**Calculated lattice parameter c and mean nearest-neighbour distance for crystals of space group Cc that contain tellurium**

We start from 10 crystals of space group Cc that contain tellurium. For each of them the table gives the lattice parameter c and mean nearest-neighbour distance, calculated at the PBEsol level with GPAW.

| crystal | c (Å) | mean nearest-neighbour distance (Å) |
|---|---|---|
| AlGaTeS2 | 7.0559 | 2.34 |
| Ga2Te3 | 7.1777 | 2.61 |
| Cs4SnTeS3 | 9.8361 | 2.92 |
| Li3TaTe2Se2 | 9.0189 | 2.52 |
| Zn3CdHgTe5 | 7.6377 | 2.66 |
| Li2SnTe3 | 7.6252 | 2.72 |
| Cu2GeTe3 | 7.2926 | 2.54 |
| ZrSnTe2S2 | 7.5359 | 2.65 |
| GaCuTeSe | 7.0406 | 2.45 |
| Zn2Cd2SnTe5 | 7.4928 | 2.69 |

In most cases, the crystal with the larger mean nearest-neighbour distance also has the larger lattice parameter c. A counterexample is found in Zn2Cd2SnTe5 and Li3TaTe2Se2: 2.69 Å against 2.52 Å in mean nearest-neighbour distance, so Zn2Cd2SnTe5 has the larger mean nearest-neighbour distance, but 7.4928 Å against 9.0189 Å in lattice parameter c, so its lattice parameter c is smaller.

Not all of these crystals need be possible to make. The calculations do not settle that question, and some entries exist only on paper.